**Crystals that contain silicon: elastic constant C12 and elastic constant C33**

The table below lists the elastic constant C12 and elastic constant C33 of 9 crystals that contain silicon, all of which were calculated with PBE+D3(BJ) in the unnamed plane-wave code.

\begin{tabular}{lrr}
\hline
crystal & C12 (GPa) & C33 (GPa) \\
\hline
SiGeS4 (P-4m2) & -5.7 & 27.7 \\
SiSnS4 (P-4m2) & -2.7 & 26.4 \\
TiSiS4 (P-4m2) & -2.0 & 33.3 \\
SiPbS4 (P-4m2) & 0.9 & 26.8 \\
SiSeS (P3m1) & 41.2 & 37.2 \\
ScInSiS (P3m1) & 56.3 & 126.9 \\
MgSiN2 (R3m) & 104.2 & 363.4 \\
ZnSiN2 (R3m) & 116.7 & 367.7 \\
Mg2SiSnO6 (R3) & 133.0 & 259.4 \\
\hline
\end{tabular}

The two ends of the range of elastic constant C33 are ZnSiN2, with the highest elastic constant C33 of 367.7 GPa, and SiSnS4, with the lowest elastic constant C33 of 26.4 GPa. Crystals with a higher elastic constant C12 tend to have a higher elastic constant C33 as well, although this is a general tendency and not a strict rule. When SiSnS4 and SiGeS4 are compared, the tendency is reversed: SiSnS4 has the higher elastic constant C12, -2.7 GPa against -5.7 GPa, yet its elastic constant C33 is lower, 26.4 GPa against 27.7 GPa. Moving down the group in SiGeS4 27.7 GPa, SiSnS4 26.4 GPa, SiPbS4 26.8 GPa, where only one element is varied, the elastic constant C33 does not follow a consistent direction.